**Crystals of space group Imm2: formation energy and transverse speed of sound**

Here are 10 crystals of space group Imm2 with their formation energy and transverse speed of sound. These values come from PBE calculations run in VASP. The mean atomic mass is listed for reference. It is fixed by the composition, not computed.

```
crystal       mean atomic mass (u)  formation energy (eV/atom)  transverse speed of sound (km/s)
Si2N2O                        20.0                     -1.6096                             5.719
Cs3Rb2Ca2As3                  87.5                     -0.5281                             1.640
Al3SbP2                       44.1                     -0.4308                             3.574
AlNiCu                        49.7                     -0.3486                             2.602
Ga3SbP2                       65.5                     -0.2910                             3.011
Ga3SbAsP                      72.8                     -0.2596                             2.763
Al2GaSb2As                    73.7                     -0.2294                             2.684
Al2GaIn2Sb5                   96.2                     -0.1354                             2.235
B3SbP2                        36.0                     -0.0807                             5.389
Si3Ge2Sn                      58.0                      0.0858                             3.397
```

If you sort by transverse speed of sound, Si2N2O comes out on top with 5.719 km/s and Cs3Rb2Ca2As3 at the bottom with 1.640 km/s. There is a general tendency for the mean atomic mass to be lower when the transverse speed of sound is higher, but it is a tendency, not a strict rule. Ga3SbP2 and AlNiCu go against the trend. The transverse speed of sound is higher for Ga3SbP2 (3.011 km/s versus 2.602 km/s), but the mean atomic mass of Ga3SbP2 (65.5 u) is higher than that of AlNiCu (49.7 u).